This section reports the band gap, ionisation energy and electron affinity of 9 films that contain scandium. The values were calculated with the unnamed code, using HSE06. The crystal structures used here had previously been relaxed with PBEsol.

| crystal | crystal structure | film | band gap (eV) | ionisation energy (eV) | electron affinity (eV) |
|---|---|---|---|---|---|
| YSc2N3(110) | I4/mmm | 9.3 Å | 1.00 | 3.673 | 2.674 |
| ScZnInO4(11-20) | R3m | 8.5 Å | 3.44 | 6.306 | 2.870 |
| Sc3GaIn2N6(010) | C2/m | 14.4 Å | 1.66 | 4.503 | 2.845 |
| ScGaN2(10-10) | R-3m | 5.4 Å | 1.78 | 3.935 | 2.150 |
| ScIn2Cu3O6(010) | C2/m | 14.8 Å | 1.73 | 4.790 | 3.058 |
| Sc2InN3(10-10) | P-3m1 | 8.4 Å | 0.76 | 3.989 | 3.225 |
| Sc2O3(0001) | P-3m1 | 16.6 Å | 5.47 | 7.966 | 2.493 |
| ScInN2(010) | – | 8 Å, Sc at the surface | 0.62 | 4.544 | 3.922 |
| Li2ScInO4(100) | I-4m2 | 8.5 Å | 3.97 | 6.087 | 2.116 |

- An inverse relation between band gap and electron affinity is observed: a larger band gap mostly goes with a smaller electron affinity.
- A counterexample is ScZnInO4(11-20), whose band gap (3.44 eV) is larger than that of YSc2N3(110) (1.00 eV) but whose electron affinity (2.870 eV) is larger than the value for YSc2N3(110) (2.674 eV).
- The electron affinities range from 2.116 eV for Li2ScInO4(100) to 3.922 eV for ScInN2(010).